Calculations with PBEsol in VASP 6.6.1 gave the minimum direct gap, electron affinity and ionisation energy of 19 films that contain indium, which the table reports.

| crystal | crystal structure | film | minimum direct gap (eV) | electron affinity (eV) | ionisation energy (eV) |
|---|---|---|---|---|---|
| AlIn4As2P3(010) | Cm | 4.2 Å | 1.69 | 3.70 | 5.40 |
| GaInS3(010) | Cc | 6.7 Å | 1.65 | 4.75 | 6.40 |
| Al2InP3(100) | Imm2 | 4.0 Å | 2.14 | 3.78 | 5.83 |
| Al2GaInN4(100) | I-4 | 11.4 Å | 0.57 | 4.44 | 4.78 |
| GaIn2SbAs2(11-20) | P3m1 | 4.3 Å | 1.52 | 3.74 | 5.08 |
| AlIn4Sb2P3(11-20) | R3m | 8.6 Å | 1.04 | 3.99 | 4.99 |
| RbIn3Au2Te6(101) | – | 8 Å, Au at the surface | 1.33 | 4.06 | 5.24 |
| LiInS2(11-20) | R3m | 3.8 Å | 3.23 | 3.40 | 6.42 |
| Al2GaIn2As5(11-20) | R3m | 4.1 Å | 1.79 | 3.71 | 5.37 |
| InSb(110) | – | 12 Å, Sb at the surface | 0.60 | 3.98 | 4.54 |
| AlGaInSb3(010) | Imm2 | 4.4 Å | 0.83 | 4.06 | 4.89 |
| AlIn2BN4(100) | I-4 | 11.4 Å | 0.47 | 4.72 | 5.09 |
| InBi(110) | zinc blende | 4.8 Å | 1.06 | 3.69 | 4.42 |
| InTlTe2(101) | I4/mcm | 8.1 Å | 1.07 | 3.97 | 4.80 |
| Al2In3As3P2(11-20) | R3m | 4.1 Å | 1.89 | 3.72 | 5.46 |
| AlGa3InP5(11-20) | R3m | 5.9 Å | 0.57 | 5.02 | 5.43 |
| AlGaInP3(110) | C222_1 | 5.3 Å | 1.11 | 3.51 | 4.54 |
| MgGaInO4(11-20) | R3m | 5.0 Å | 1.60 | 4.23 | 5.82 |
| LiInSe2(110) | I-42d | 4.2 Å | 2.45 | 3.70 | 5.99 |

The ionisation energy ranges from 4.42 eV for InBi(110) to 6.42 eV for LiInS2(11-20). In most cases, a higher ionisation energy goes with a larger minimum direct gap. Compared with AlGaInP3(110), AlIn2BN4(100) has a higher ionisation energy (5.09 eV against 4.54 eV) but a minimum direct gap that is smaller (0.47 eV against 1.11 eV). This pair runs against the tendency. GaInS3(010) and LiInS2(11-20) have nearly the same ionisation energy (6.40 eV and 6.42 eV) but clearly different minimum direct gaps (1.65 eV and 3.23 eV). Averaged over the 4 crystals that contain antimony, the ionisation energy is 4.88 eV. For the remaining crystals it is 5.40 eV.